### Maximum atomic spin moment and gap between filled and empty levels computed for a set of point defects in crystals that contain boron

The values of maximum atomic spin moment and gap between filled and empty levels shown here for 7 point defects in crystals that contain boron were obtained from calculations with PBE0@PBE, run in GPAW 26.7.0. The calculations start from structures that had previously been relaxed with r2SCAN.

\begin{tabular}{lrrrr}
\hline
crystal & crystal structure & defect & max. spin moment of an atom (μB) & gap between filled and empty levels (eV) \\
\hline
BAsO4 & I-4 & B vacancy, cell of 29 atoms & 0.3 & 4.13 \\
BAs & – & As vacancy, sheet, cell of 31 atoms & 0.2 & 1.75 \\
NaMgBO3 & C2/c & 16.7\% Ge & 0.2 & 2.70 \\
AlBN2 & P3m1 & Ge-doped, cell of 36 atoms & 0.1 & 1.82 \\
BPO4 & I-4 & B-on-P antisite, cell of 30 atoms & 0.3 & 3.41 \\
Na3BN2 & P2\_1/c & B interstitial, cell of 25 atoms & 0.1 & 2.25 \\
BN & wurtzite & B interstitial, cell of 49 atoms & 0.2 & 2.51 \\
\hline
\end{tabular}

Crystals with a larger gap between filled and empty levels tend to have a larger maximum atomic spin moment as well, though not in every case. The comparison of the B interstitial in Na3BN2 with the As vacancy in BAs runs against the tendency: the gap between filled and empty levels of the B interstitial in Na3BN2 is larger (2.25 eV against 1.75 eV), whereas its maximum atomic spin moment is smaller (0.1 μB against 0.2 μB). Among these crystals, the B vacancy in BAsO4 has the largest gap between filled and empty levels, 4.13 eV, and the As vacancy in BAs has the smallest, 1.75 eV.